This report covers 11 crystals that contain antimony. Their bulk modulus and volume per atom were obtained from optB88-vdW calculations carried out in SIESTA 5.4.2 and are given in the following table. The mean atomic mass listed in the table is not a result of the calculations but follows directly from the chemical formula.

```
crystal             bulk modulus (GPa)  mean atomic mass (u)  volume per atom (Å³)
K2SrSb2O7 (I4/mmm)                87.8                 43.44                14.943
LiMgSb (P4/nmm)                   39.3                 51.00                22.104
ScSb (rock salt)                  69.1                 83.36                25.426
GaInSbP (R3m)                     51.2                 84.32                28.529
GaSb (zinc blende)                42.8                 95.74                30.528
AlSb (zinc blende)                49.0                 74.37                30.648
In4SbAs3 (P-43m)                  45.9                100.73                31.628
GaInSb2 (P-4m2)                   40.8                107.02                33.504
KSb2 (cubic Laves)                32.2                 94.21                33.838
In4Sb3P (P-43m)                   41.6                106.94                34.005
In4Sb3As (P-43m)                  38.5                112.44                35.063
```

Of the crystals in the table, In4Sb3As has the largest volume per atom, at 35.063 Å³, and K2SrSb2O7 the smallest, at 14.943 Å³. Where the volume per atom is larger, the mean atomic mass is usually higher too. AlSb and GaInSbP form an exception: the larger volume per atom belongs to AlSb (30.648 Å³, compared with 28.529 Å³), whereas its mean atomic mass (74.37 u) is lower than that of GaInSbP (84.32 u).